Listed below are 6 point defects in crystals that contain hafnium together with their distance to the site's neighbours, substitution energy and change in volume per atom. These values were obtained from calculations with SevenNet-0 performed in SevenNet.

| crystal | crystal structure | defect | mean distance to neighbours (Å) | substitution energy (eV) | change in volume (%) |
|---|---|---|---|---|---|
| SrHfSb2 | R-3m | Se-doped, cell of 28 atoms | 3.004 | -1.5 | -1.620 |
| ZrHf3N4 | P4/mmm | O-doped, cell of 32 atoms | 2.354 | -0.9 | 0.144 |
| HfNb3O8 | Immm | F-doped, cell of 24 atoms | 2.285 | 0.3 | 1.145 |
| Hf3Ti3C2N4 | Cm | Zr-doped, cell of 36 atoms | 2.257 | 0.3 | 1.344 |
| Hf3Si2 | P4/mbm | Sb-doped, cell of 30 atoms | 2.864 | 1.0 | 1.820 |
| HfTi2N3 | P-3m1 | Se-doped, cell of 24 atoms | 2.432 | 4.4 | 5.872 |

The change in volume per atom ranged from -1.620 % for Se-doped SrHfSb2 to 5.872 % for Se-doped HfTi2N3. The substitution energy and the change in volume per atom tended to rise together: where the substitution energy was higher, the change in volume per atom was usually larger as well.